# Table of electron affinity, band gap and ionisation energy for films with (100) faces that contain oxygen

This page collects the calculated electron affinity, band gap and ionisation energy of 16 films with (100) faces that contain oxygen, obtained with PBEsol in VASP. The structures were relaxed beforehand with PBE, a different method.

```
crystal         crystal structure    film  electron affinity (eV)  band gap (eV)  ionisation energy (eV)
KClO3(100)                   Pnma  20.7 Å                     1.2            5.3                    6.53
HfTiO4(100)                Pmn2_1   3.9 Å                     3.4            4.2                    7.62
ScAlO3(100)                  C2/m  12.5 Å                     2.4            4.1                    6.49
ZrTiO4(100)                Pmn2_1   7.9 Å                     3.7            3.7                    7.37
HfO2(100)                P4_2/nmc  12.6 Å                     2.0            3.5                    5.54
LaVO4(100)               I4_1/amd   3.8 Å                     3.5            3.4                    6.84
SiGeO4(100)                  Cmmm   6.1 Å                     5.3            2.9                    8.22
Sr2MgB2O6(100)               C2/m   4.0 Å                     1.5            2.7                    4.13
ZrO2(100)                P4_2/nmc   5.4 Å                     2.4            2.6                    5.01
Mg2Ti3O8(100)                C2/m  14.6 Å                     3.3            2.6                    5.83
LaAl2BiO6(100)              I-42m  10.7 Å                     3.6            2.5                    6.16
KLaTi2O6(100)               I-42m  11.1 Å                     3.7            2.3                    6.03
HfSnO4(100)               P-42_1m   7.3 Å                     5.6            2.2                    7.80
ZrGeO4(100)                  Cmmm   6.6 Å                     6.3            1.6                    7.92
TiSiO4(100)                  Cmmm  15.7 Å                     6.6            0.9                    7.50
BaSn2PbO6(100)              I-42m  11.7 Å                     5.0            0.8                    5.85
```

In most cases, a crystal with a larger band gap has a smaller electron affinity. ZrTiO4(100) goes against this: its band gap is larger than that of ZrO2(100) (3.7 eV against 2.6 eV), yet its electron affinity is larger (3.7 eV against 2.4 eV). The largest band gap belongs to KClO3(100) at 5.3 eV, the smallest band gap to BaSn2PbO6(100) at 0.8 eV.